## Numerical results for crystals of two elements: mean nearest-neighbour distance and formation energy

Calculations with SevenNet-l3i5 in SevenNet gave the mean nearest-neighbour distance and formation energy of 13 crystals of two elements, which the table reports.

| crystal | structure | mean nearest-neighbour distance (Å) | formation energy (eV/atom) |
|---|---|---|---|
| Ga2O3 | Pbcn | 1.97 | -1.76 |
| HfRu | CsCl type | 2.81 | -0.81 |
| MgTe | rock salt | 2.99 | -0.79 |
| CO2 | P6_422 | 1.40 | -0.60 |
| CaGa2 | P6_3/mmc | 2.80 | -0.51 |
| ZnTe | zinc blende | 2.68 | -0.49 |
| TiH | P4_2/mmc | 1.87 | -0.37 |
| TiFe2 | P6_3/mmc | 2.48 | -0.34 |
| CoGe | C2/m | 2.40 | -0.25 |
| Al2Mo | CdI2 type | 2.61 | -0.22 |
| NiCu | WC type | 2.50 | 0.02 |
| AlSb | I-4m2 | 2.83 | 0.06 |
| Ni4N | Pm-3m | 2.01 | 0.09 |

Of all entries, Ni4N has the highest formation energy (0.09 eV/atom) and Ga2O3 the lowest formation energy (-1.76 eV/atom). The table shows no clear relation between the mean nearest-neighbour distance and the formation energy. HfRu and AlSb have nearly the same mean nearest-neighbour distance (2.81 Å and 2.83 Å) but clearly different formation energies (-0.81 eV/atom and 0.06 eV/atom).